For 9 point defects in crystals that contain gallium we calculated maximum shift of a host atom, defect formation energy and outward shift of the neighbours with PBE, using the unnamed code, and collected the results in the table.

| crystal | crystal structure | defect | max. shift of a host atom (Å) | defect formation energy (eV) | mean outward shift of neighbours (Å) |
|---|---|---|---|---|---|
| GaNi | CsCl type | Ni vacancy, cell of 31 atoms | 0.06 | -0.3 | -0.06 |
| Be2Al3GaO8 | Pm | O vacancy (site 6 of 8), cell of 41 atoms | 0.10 | 6.6 | -0.08 |
| GaCuO2 | P6_3/mmc | O vacancy, cell of 31 atoms | 0.39 | 4.4 | -0.13 |
| Ga2In3As2P3 | Cm | Ga-on-In antisite (next to 1 As and 3 P), cell of 30 atoms | 0.15 | -0.2 | -0.14 |
| GaAlSb2 | R3m | Ga-on-Sb antisite (next to 3 Al and 1 Ga), cell of 28 atoms | 0.21 | 1.7 | -0.15 |
| Al2Ga5As6P | R3m | As vacancy (site 1 of 6), cell of 41 atoms | 0.55 | 3.1 | -0.17 |
| AlGa3P4 | Amm2 | P vacancy (next to 1 Al and 3 Ga), cell of 31 atoms | 0.24 | 3.5 | -0.18 |
| YGaIn2N4 | Cm | Ga-on-Y antisite, cell of 32 atoms | 0.22 | 2.1 | -0.20 |
| GaIn2As3 | Cm | In vacancy (site 3 of 4), cell of 35 atoms | 0.45 | 2.9 | -0.31 |

No crystal here exceeds the maximum shift of a host atom of the As vacancy in Al2Ga5As6P, which is 0.55 Å, and none falls below that of the Ni vacancy in GaNi, which is 0.06 Å. The outward shift of the neighbours and the maximum shift of a host atom tend to move in opposite directions: a larger outward shift of the neighbours usually comes with a smaller maximum shift of a host atom. The tendency does not hold for the O vacancy in GaCuO2 and the Ga-on-Sb antisite in GaAlSb2. The outward shift of the neighbours of the O vacancy in GaCuO2 is larger, at -0.13 Å against -0.15 Å, but its maximum shift of a host atom is larger: 0.39 Å against 0.21 Å. For the 3 crystals that contain arsenic, the mean maximum shift of a host atom is 0.38 Å. For all other crystals it is 0.20 Å.

The defect energies are for neutral defects, with atoms exchanged with the pure elements.